For 9 ruthenium vacancies in crystals that contain ruthenium, the maximum shift of a host atom, outward shift of the neighbours and defect formation energy were calculated with SevenNet-0, using SevenNet 0.13.0. The table collects the results.

```
crystal      crystal structure                                                               defect  max. shift of a host atom (Å)  mean outward shift of neighbours (Å)  defect formation energy (eV)
RuSi                     P2_13                                         Ru vacancy, cell of 31 atoms                           0.08                                 -0.02                          -0.2
ZrRu2                 P6_3/mmc                           Ru vacancy (site 2 of 2), cell of 35 atoms                           0.09                                 -0.09                           1.9
TaNbRu6                 P4/mmm                 Ru vacancy (next to 4 Nb and 8 Ru), cell of 31 atoms                           0.14                                 -0.06                           2.0
Ni3PdRu4Si4                 Pm                           Ru vacancy (site 1 of 4), cell of 23 atoms                           0.23                                 -0.05                           0.6
Al4CuRu                   R-3m                                         Ru vacancy, cell of 23 atoms                           0.03                                  0.00                           1.1
Ru                         fcc                                         Ru vacancy, cell of 26 atoms                           0.07                                 -0.07                           2.0
ScRu                      R-3m  Ru vacancy, +2% biaxial strain in the (111) plane, cell of 31 atoms                           0.03                                 -0.02                           0.3
TiAlRu2                Heusler                                         Ru vacancy, cell of 31 atoms                           0.02                                 -0.02                           1.8
TiRuO4                 P-42_1m                                         Ru vacancy, cell of 23 atoms                           0.26                                  0.14                           3.5
```

Sorting by defect formation energy leaves the outward shift of the neighbours without a recognisable pattern. The largest outward shift of the neighbours belongs to the Ru vacancy in TiRuO4 (0.14 Å), the smallest outward shift of the neighbours to the Ru vacancy in ZrRu2 (-0.09 Å).